A table of Debye temperature, Poisson's ratio, bulk modulus and shear modulus for crystals that contain tellurium

Below you will find 12 crystals that contain tellurium. Their Debye temperature, Poisson's ratio, bulk modulus and shear modulus were calculated with LDA, and CP2K was the program used. One caution: a calculation like this cannot show that all of these crystals can be made, and some of them exist only on paper.

| crystal | elastic Debye temperature (K) | Poisson's ratio | bulk modulus (GPa) | shear modulus (GPa) |
|---|---|---|---|---|
| Ge7TeSe6 (C2/m) | 344.1 | 0.19 | 67.67 | 51.8 |
| Ge4Te3Se (R3m) | 257.2 | 0.21 | 45.62 | 32.6 |
| Sn7TeSe6 (C2/m) | 250.3 | 0.26 | 57.27 | 32.7 |
| Ge2SnTe2Se (P3m1) | 237.4 | 0.24 | 45.14 | 28.9 |
| ZnGeTe2 (R-3m) | 237.3 | 0.30 | 62.77 | 28.9 |
| ZnSnTeSe (Pm) | 185.4 | 0.18 | 21.00 | 17.2 |
| ZnCd2Te3 (Imm2) | 185.3 | 0.33 | 48.20 | 18.2 |
| ZnPb2Te2S (P-3m1) | 181.3 | 0.34 | 59.77 | 21.1 |
| Cd4Te2SeS (Pm) | 175.0 | 0.37 | 50.66 | 14.9 |
| Cd2TeSe (R3m) | 173.4 | 0.36 | 49.62 | 15.3 |
| Cd2HgTe2S (Imm2) | 162.6 | 0.37 | 50.60 | 14.8 |
| Cs2HgSnTe4 (I-42m) | 124.0 | 0.30 | 20.91 | 9.5 |

The highest shear modulus belongs to Ge7TeSe6, at 51.8 GPa. At the other end sits Cs2HgSnTe4, whose shear modulus of 9.5 GPa is the lowest in the table. Next, compare shear modulus and Debye temperature. In this table, a higher shear modulus usually goes along with a higher Debye temperature. Not every pair follows it. Compare ZnPb2Te2S and ZnSnTeSe: the shear modulus of ZnPb2Te2S is 21.1 GPa, that of ZnSnTeSe is 17.2 GPa, but for the Debye temperature we find 181.3 K for ZnPb2Te2S and 185.4 K for ZnSnTeSe, so the Debye temperature of ZnPb2Te2S is lower. On average, the shear modulus is 35.5 GPa for the 4 crystals that contain germanium and 18.0 GPa for the remaining ones.